# Results for crystals that contain yttrium: volume per atom and band gap on the k-point mesh

This table holds calculated volume per atom and band gap on the k-point mesh for 17 crystals that contain yttrium. The calculations used PBE+U and were run in VASP. Gaps under 0.1 eV are given as zero. The mean atomic mass needs no calculation. It is fixed by the formula.

<table>
<tr><th>crystal</th><th>volume per atom (Å³)</th><th>gap on the k-point mesh (eV)</th><th>mean atomic mass (u)</th></tr>
<tr><td>Eu3Y2Bi3 (P6_3/mcm)</td><td>33.5</td><td>0.0</td><td>158</td></tr>
<tr><td>Gd3Y2Zn2 (P6_3/mmc)</td><td>27.8</td><td>0.0</td><td>111</td></tr>
<tr><td>EuY4Si2Ge2 (Cmce)</td><td>24.7</td><td>0.0</td><td>79</td></tr>
<tr><td>EuY2S4 (I-42d)</td><td>21.9</td><td>1.3</td><td>65</td></tr>
<tr><td>GdYMg2Ni8 (R3m)</td><td>14.3</td><td>0.0</td><td>64</td></tr>
<tr><td>YCr4Bi3O14 (R-3m)</td><td>12.1</td><td>0.0</td><td>52</td></tr>
<tr><td>YMnWO6 (C2/c)</td><td>12.8</td><td>1.6</td><td>47</td></tr>
<tr><td>Sr6Y2V4O15 (C2)</td><td>15.2</td><td>1.5</td><td>42</td></tr>
<tr><td>YNiO3 (Pnma)</td><td>10.9</td><td>0.0</td><td>39</td></tr>
<tr><td>Y2ZnCrO6 (P2_1/c)</td><td>11.4</td><td>1.2</td><td>39</td></tr>
<tr><td>YFe2O4 (C2)</td><td>13.0</td><td>2.0</td><td>38</td></tr>
<tr><td>Y4Mn9O17 (P1)</td><td>12.6</td><td>0.6</td><td>37</td></tr>
<tr><td>YCr3AgO8 (P3m1)</td><td>12.3</td><td>0.0</td><td>37</td></tr>
<tr><td>YVGeO5 (P-1)</td><td>12.3</td><td>1.7</td><td>37</td></tr>
<tr><td>CaYCr2O6 (Pmn2_1)</td><td>11.2</td><td>0.0</td><td>33</td></tr>
<tr><td>NaYNi2F8 (I422)</td><td>12.6</td><td>4.3</td><td>32</td></tr>
<tr><td>YCo3B4O12 (R32)</td><td>9.2</td><td>2.0</td><td>25</td></tr>
</table>

Where the mean atomic mass is higher, the volume per atom is mostly larger too. Compare YNiO3 with NaYNi2F8. The mean atomic mass is 39 u for YNiO3 and 32 u for NaYNi2F8. The volume per atom is 10.9 Å³ for YNiO3 and 12.6 Å³ for NaYNi2F8, so YNiO3 has the smaller volume per atom despite its higher mean atomic mass. The same happens for YCr4Bi3O14 and YFe2O4. Of the two, YCr4Bi3O14 has the higher mean atomic mass (52 u vs. 38 u). Its volume per atom is still smaller (12.1 Å³ vs. 13.0 Å³). The mean volume per atom is 26.7 Å³ for crystals that contain europium, of which there are 3. For the rest it is 13.4 Å³.